Point defects in crystals that contain calcium compared by maximum atomic spin moment and maximum gap near the Fermi level

Here we look at 6 point defects in crystals that contain calcium. For each one, the maximum atomic spin moment and maximum gap near the Fermi level were computed with LAK, using VASP 6.6.1, and the results are collected in the table. The structures used here were relaxed beforehand with PBE, another method.

\begin{tabular}{lrrrr}
\hline
crystal & crystal structure & defect & max. spin moment of an atom (μB) & max. gap near the Fermi level (eV) \\
\hline
Ca4ZnO5 & I4/m & 8.33\% Ga & 0.3 & 1.8 \\
CaGa4O7 & C2/c & Ga vacancy (site 1 of 2), cell of 23 atoms & 0.7 & 1.5 \\
Ca2WMoO8 & C2 & 6.25\% N & 0.6 & 1.8 \\
CaMgF4 & Cmmm & Sb-doped, cell of 24 atoms & 0.4 & 2.4 \\
CaSe & rock salt & As-doped, cell of 32 atoms & 0.3 & 2.3 \\
Ca2SiCO6 & R32 & 25\% Na & 0.2 & 4.2 \\
\hline
\end{tabular}

Scanning the maximum atomic spin moment column, you will find the largest value for the Ga vacancy in CaGa4O7, at 0.7 μB, and the smallest for Ca2SiCO6 with 25% Na, at 0.2 μB. Sort the rows by maximum atomic spin moment and the maximum gap near the Fermi level mostly drops as you go, so a larger maximum atomic spin moment usually means a smaller maximum gap near the Fermi level. Not every pair follows this rule. Sb-doped CaMgF4 has a larger maximum atomic spin moment than Ca4ZnO5 with 8.33% Ga (0.4 μB against 0.3 μB), yet its maximum gap near the Fermi level is larger: 2.4 eV against 1.8 eV.